**Computed values of substitution energy, change in volume per atom and gap between filled and empty levels for hydrogen-doped crystals that contain oxygen**

Values of substitution energy, change in volume per atom and gap between filled and empty levels are given for 7 hydrogen-doped crystals that contain oxygen. All were obtained from r2SCAN+D3(BJ) calculations performed with the unnamed plane-wave code.

| crystal | crystal structure | defect | substitution energy (eV) | change in volume (%) | gap between filled and empty levels (eV) |
|---|---|---|---|---|---|
| Li2O | antifluorite | H-doped, cell of 48 atoms | 8.226 | 2.1 | 0.000 |
| Sr2ZrHfO6 | I4/m | H-doped, cell of 30 atoms | 6.570 | 0.4 | 0.000 |
| HfO2 | Pca2_1 | H-doped, cell of 24 atoms | 6.398 | -0.4 | 0.544 |
| SrSiO3 | cubic perovskite | H-doped, cell of 40 atoms | 5.984 | 1.6 | 0.976 |
| In2Si2O7 | Fd-3m | H-doped, cell of 44 atoms | 5.959 | -0.1 | 0.000 |
| NaLiNb2O6 | R3 | H-doped, cell of 40 atoms | 4.904 | -0.1 | 0.000 |
| GeO2 | P3_121 | H-doped, cell of 27 atoms | 4.389 | 1.8 | 1.068 |

No clear relation between the change in volume per atom and the gap between filled and empty levels is apparent in the table. The change in volume per atom ranges from -0.4 % for H-doped HfO2 to 2.1 % for H-doped Li2O.

The defects considered are neutral. Their energies are given with respect to exchange of atoms with the pure elements.